## Films that contain sulfur: electron affinity, ionisation energy and minimum direct gap

All entries are calculated values: the electron affinity, ionisation energy and minimum direct gap of 11 films that contain sulfur, computed with rSCAN using VASP. All values refer to crystal structures that had been relaxed with r2SCAN in an earlier step.

```
crystal,crystal structure,film,electron affinity (eV),ionisation energy (eV),minimum direct gap (eV)
Pb4Te3S(100),C2/m,21.8 Å,4.3,5.311,1.09
SrAgSF(100),P4/nmm,8.1 Å,2.8,4.033,1.25
ZrSnS4(110),Imma,5.1 Å,4.7,6.304,1.63
Zn3TeSeS(100),Imm2,8.1 Å,3.6,5.595,1.98
NaYS2(11-20),R-3m,5.9 Å,2.8,4.772,2.01
NaBiS2(11-20),R-3m,12.2 Å,3.0,5.029,2.04
LaSO(110),Cmce,13.4 Å,1.7,3.768,2.14
ZrSO(100),P4/nmm,7.2 Å,4.0,6.190,2.18
K4HfCS6(010),Imm2,5.7 Å,2.0,4.224,2.23
Ba2S3(110),I4_1md,8.3 Å,2.2,4.649,2.42
CsLiS(11-20),P6_3/mmc,8.5 Å,1.3,3.847,2.53
```

A larger electron affinity is, for most entries, accompanied by a smaller minimum direct gap. One exception concerns ZrSO(100) and SrAgSF(100). The electron affinity is larger for ZrSO(100) (4.0 eV) than for SrAgSF(100) (2.8 eV), whereas the minimum direct gap is larger for ZrSO(100) (2.18 eV) than for SrAgSF(100) (1.25 eV). The minimum direct gap ranges from 1.09 eV for Pb4Te3S(100) to 2.53 eV for CsLiS(11-20).